Here you find calculated band gap and effective electron mass for 11 crystals of space group C2/m. The method is r2SCAN, and the program is VASP 6.6.1.

| crystal | band gap (eV) | electron mass (mₑ) |
|---|---|---|
| HfSi3S8 | 0.659 | 0.40 |
| Na2Ag7P3 | 0.916 | 0.24 |
| NaBiO3 | 1.561 | 0.39 |
| LaSc4InN6 | 1.260 | 0.46 |
| Ag2CO3 | 0.736 | 0.51 |
| LuGaO3 | 3.839 | 0.35 |
| Si2GePbO8 | 1.958 | 0.30 |
| Sc2Al3InN6 | 2.644 | 0.60 |
| Sc4In3N7 | 1.295 | 0.54 |
| TaZn2N3 | 1.368 | 0.65 |
| YSc4AlN6 | 0.611 | 0.30 |

Knowing the band gap of a crystal in this table does not help you guess its effective electron mass. Na2Ag7P3 has the smallest effective electron mass of all entries. TaZn2N3 has the largest effective electron mass.